## Band gaps across a set of crystals that contain potassium

The workflow computed band gaps for 8 crystals that contain potassium. It used LDA as the method and CP2K 2026.2 as the program. The results are collected in the following table. The crystal structures were relaxed beforehand with r2SCAN. The mean atomic mass is not a calculated result. It follows directly from the chemical formula.

| crystal | mean atomic mass (u) | band gap (eV) |
|---|---|---|
| KNiF3 (cubic perovskite) | 31.0 | 0.18 |
| KCd4As3 (R-3m) | 89.2 | 0.00 |
| K2Na2Cl2O (I4/mmm) | 30.2 | 0.94 |
| KNi2Sb2P2 (Immm) | 66.0 | 0.00 |
| KAsTe2 (P4/mbm) | 92.3 | 0.00 |
| KCSN (Pbcm) | 24.3 | 3.99 |
| KCaF3 (cubic perovskite) | 27.2 | 6.04 |
| KNi2Se2 (I4/mmm) | 62.9 | 0.00 |

- Of the crystals in the table, 3 contain nickel. Their mean band gap is 0.06 eV. For the rest the mean is 2.19 eV.
- In this table, a higher mean atomic mass tends to go with a smaller band gap. The tendency has exceptions.
- The tendency does not hold for every pair. For KCaF3, the mean atomic mass is higher than for KCSN (27.2 u and 24.3 u), but the band gap is larger (6.04 eV and 3.99 eV).

With LDA, calculated band gaps usually come out smaller than measured values.